### Calculated elastic constant C11, shear modulus and minimum direct gap for crystals that contain tungsten

The elastic constant C11, shear modulus and minimum direct gap given here for 8 crystals that contain tungsten were obtained by calculation, using PBEsol as implemented in VASP.

| crystal | C11 (GPa) | shear modulus (GPa) | minimum direct gap (eV) |
|---|---|---|---|
| ZnWO4 (F-43m) | 75 | 10.8 | 5.1 |
| WS3 (P4/ncc) | 150 | 20.8 | 0.9 |
| BaSrW2O8 (I-4) | 107 | 28.1 | 4.4 |
| CaWO4 (I4_1/a) | 143 | 28.7 | 4.0 |
| Ba2CaWO6 (I4/m) | 199 | 50.0 | 2.9 |
| Ba2CdWO6 (Fm-3m) | 223 | 57.2 | 3.3 |
| Mg6WSO12 (R-3) | 258 | 79.2 | 3.0 |
| Li2ZrWO6 (P4/m) | 216 | 84.8 | 2.1 |

Looking at the shear modulus and the elastic constant C11 side by side, the two tend to rise together. Not every pair follows the trend. BaSrW2O8, whose shear modulus is higher than that of WS3 (28.1 GPa versus 20.8 GPa), has an elastic constant C11 of 107 GPa, which is lower than the 150 GPa found for WS3. Of all crystals in the table, Li2ZrWO6 has the highest shear modulus (84.8 GPa) and ZnWO4 the lowest (10.8 GPa).